Elastic constant C44, mean nearest-neighbour distance and elastic constant C33 of crystals of space group P-6m2

For 11 crystals of space group P-6m2, elastic constant C44, mean nearest-neighbour distance and elastic constant C33 were calculated with MACE-MPA-0, using MACE. The results are collected below.

\begin{tabular}{lrrr}
\hline
crystal & C44 (GPa) & mean nearest-neighbour distance (Å) & C33 (GPa) \\
\hline
ZnGa2GeO6 & 43.1 & 1.905 & 70 \\
MgIn2GeO6 & 70.3 & 1.989 & 165 \\
ScAlIn2O6 & 81.1 & 2.020 & 257 \\
ZrCrN2 & 41.6 & 2.137 & 617 \\
TiNb4C2N3 & 65.9 & 2.226 & 630 \\
Y2Be3As4 & 25.4 & 2.342 & 110 \\
Pd2Ru2SiGe & 60.2 & 2.515 & 384 \\
Mn6AuIr & 50.0 & 2.567 & 137 \\
PtIr9 & 90.5 & 2.726 & 500 \\
CaMg4Mn & 6.1 & 2.996 & 45 \\
CsBa2AsCl2 & 10.6 & 3.376 & 30 \\
\hline
\end{tabular}

- PtIr9 has the highest elastic constant C44 in the table (90.5 GPa), and CaMg4Mn has the lowest elastic constant C44 (6.1 GPa).
- In general, the elastic constant C44 increases with the elastic constant C33, though not in every case.
- The trend does not always hold. ZrCrN2 has a higher elastic constant C33 than MgIn2GeO6 (617 GPa against 165 GPa), yet its elastic constant C44 is lower: 41.6 GPa compared with 70.3 GPa.